Using VASP with PBE, we obtained the work function and mean nearest-neighbour distance of 8 films that contain germanium, listed in the table below.

```
crystal          crystal structure                     film  work function (eV)  mean nearest-neighbour distance (Å)
GeSn(100)                        –  11 Å, Sn at the surface                4.16                                2.755
LuAuGe(11-20)               P6_3mc                    8.9 Å                3.97                                2.680
LaAl2Ge2(11-20)              P-3m1                    6.5 Å                3.62                                2.658
TiPdGe(10-10)                P-62m                    3.8 Å                4.54                                2.573
NiPdGe2(100)                Pmn2_1                    3.6 Å                4.81                                2.480
CrMoSiGe(001)                 P2_1                    4.8 Å                4.45                                2.437
Ni2Ge(10-10)              P6_3/mmc                   10.5 Å                4.76                                2.382
NiPdSiGe(100)               Pmn2_1                    3.5 Å                4.64                                2.274
```

Crystals with a larger mean nearest-neighbour distance mostly have a smaller work function. GeSn(100) and LaAl2Ge2(11-20) go against this tendency. GeSn(100) has the larger mean nearest-neighbour distance (2.755 Å against 2.658 Å), yet its work function, 4.16 eV, is larger than that of LaAl2Ge2(11-20), 3.62 eV.